The change in volume per atom and distance to the site's neighbours of selected point defects in crystals that contain aluminium, as calculated

This data set lists the change in volume per atom and distance to the site's neighbours of 11 point defects in crystals that contain aluminium, all calculated with GFN1-xTB in tblite.

```
crystal      crystal structure                                           defect  change in volume (%)  mean distance to neighbours (Å)
Al2Ga3As5                  R3m                       Si-doped, cell of 30 atoms                  0.88                            2.364
Al2Ga2SbAs3                 C2                        P-doped, cell of 32 atoms                 -0.49                            2.398
Al3AsP2                   Imm2                                          11.1% S                  1.03                            2.427
Al2Ga5As7                  R3m                       Ge-doped, cell of 42 atoms                  1.17                            2.539
GaAlAs2                     Cm                       Zn-doped, cell of 36 atoms                  0.17                            2.547
Al4As3P                   Amm2                       Te-doped, cell of 64 atoms                  1.36                            2.610
Al2GaAs3                  P3m1                       Sb-doped, cell of 24 atoms                  1.40                            2.620
Al5Ga3AsP7                 R3m                       Sn-doped, cell of 48 atoms                  0.76                            2.625
AlInP2                    P3m1                                           25% Pb                  2.34                            2.648
Al3Ga2As5                  R3m                       Sn-doped, cell of 30 atoms                  1.92                            2.683
AlP                      I-4m2  25% Pb, −0.8% biaxial strain in the (001) plane                  7.25                            2.727
```

Across the table, crystals with a larger change in volume per atom tend to have a larger distance to the site's neighbours as well, although the trend is not strict. An example that runs the other way is Ge-doped Al2Ga5As7, whose change in volume per atom of 1.17 % is larger than the 0.76 % of Sn-doped Al5Ga3AsP7, while its distance to the site's neighbours, 2.539 Å, is smaller than the 2.625 Å found for Sn-doped Al5Ga3AsP7. Splitting the table into the 7 crystals that contain gallium and all others gives mean changes in volume per atom of 0.83 % and 3.00 %, respectively.